## Comparing work function and density of states near the Fermi level across films with (001) faces

The table below gives the work function and density of states near the Fermi level for 6 films with (001) faces. All numbers come from RPBE calculations run in VASP 6.6.1. Before these calculations, all structures were relaxed with LDA.

| crystal | crystal structure | film | work function (eV) | DOS within 0.2 eV of the Fermi level (states/eV per atom) |
|---|---|---|---|---|
| PdSi(001) | Pnma | 12.1 Å | 4.467 | 0.422 |
| CoNi2CuPt2(001) | – | 12 Å, Co at the surface | 5.083 | 1.208 |
| MnGe(001) | P2_13 | 4.6 Å | 4.221 | 0.594 |
| Ti2N(001) | I4_1/amd | 8.7 Å | 3.378 | 0.528 |
| PdSe2(001) | Pa-3 | 12.2 Å | 4.662 | 0.454 |
| Al2CoRu(001) | P2_1 | 9.3 Å | 4.384 | 1.071 |

In this table, the density of states near the Fermi level and the work function are not clearly related. The table spans values of the density of states near the Fermi level from 0.422 states/eV per atom to 1.208 states/eV per atom. The top value is found for CoNi2CuPt2(001). The bottom value is found for PdSi(001).